For 16 crystals of two elements, the elastic constant C44, formation energy and elastic constant C12 were calculated with PBEsol in VASP and collected in the table below.

\begin{tabular}{lrrr}
\hline
crystal & C44 (GPa) & formation energy (eV/atom) & C12 (GPa) \\
\hline
Si9Ge (I-4) & 73 & 0.00 & 50.80 \\
CuRu3 (P4/mmm) & 190 & 0.24 & 156.62 \\
Si11Ge (P3m1) & 47 & 0.01 & 53.60 \\
Si3As4 (P-43m) & 51 & -0.01 & 44.37 \\
Nb3W5 (Im-3m) & 101 & -0.07 & 179.13 \\
NbW4 (I4/mmm) & 128 & -0.05 & 192.98 \\
IrW7 (Pm-3) & 114 & 0.02 & 175.78 \\
Si7Sn (P-43m) & 63 & 0.08 & 57.41 \\
NaPb3 (Cu3Au type) & 17 & -0.13 & 32.81 \\
Ti2Zn (P6\_3/mmc) & 56 & -0.10 & 124.44 \\
MoN (WC type) & 134 & -0.54 & 192.49 \\
NbRh (P4/mmm) & 119 & -0.43 & 135.25 \\
AlAg (R-3m) & 42 & -0.07 & 79.19 \\
AlF3 (R-3c) & 74 & -3.58 & -41.46 \\
MnNi (CsCl type) & 117 & 0.04 & 165.97 \\
SiSn3 (P-4m2) & 33 & 0.10 & 24.45 \\
\hline
\end{tabular}

The crystals with the higher elastic constant C12 generally also had the higher elastic constant C44. Not every crystal followed this tendency. AlAg, with an elastic constant C12 of 79.19 GPa, had a higher elastic constant C12 than AlF3 (-41.46 GPa), yet its elastic constant C44 of 42 GPa was lower than the 74 GPa of AlF3. For the 3 crystals that contain tungsten, the mean elastic constant C12 came to 182.63 GPa. The remaining crystals averaged 82.76 GPa.